We calculated minimum optical phonon frequency and Young's modulus for 14 crystals that contain antimony with PET-OMAD-S, using UPET, and put the results in the table below.

```
crystal          structure  min. optical phonon at Γ (cm⁻¹)  Young's modulus (GPa)
Rb2NbSbO6            Fm-3m                           139.33                 273.44
CuSbN2               I-42d                            65.37                  96.36
Al2Ga3SbAs4           Imm2                            52.56                  87.02
CaAuSb        half-Heusler                           105.70                  81.14
Al2InSbP2             P3m1                            58.66                  71.06
AlIn2Sb2As           I-4m2                            49.01                  62.38
Al3Ga2In2Sb7         I-4m2                            32.20                  62.33
AlIn4Sb3As2            R3m                            26.70                  57.53
In3Sb2P               Imm2                            38.81                  55.20
GaIn5Sb6              P3m1                            22.08                  50.16
NaPt4Sb2              R-3m                            44.59                  44.35
SrCd2Sb2             P-3m1                            42.46                  42.82
CdSnSb2                R3m                            30.86                  37.60
In3Au2Sb               R3m                            22.29                  20.49
```

There's a general trend here: the higher the minimum optical phonon frequency, the higher the Young's modulus, more or less. One exception is SrCd2Sb2 against AlIn4Sb3As2: SrCd2Sb2 has the higher minimum optical phonon frequency (42.46 cm⁻¹ versus 26.70 cm⁻¹), but its Young's modulus is lower, 42.82 GPa versus 57.53 GPa. The range of minimum optical phonon frequency runs from 22.08 cm⁻¹ for GaIn5Sb6 up to 139.33 cm⁻¹ for Rb2NbSbO6. These calculations don't show which of the crystals can be made. A few of them are known only on paper.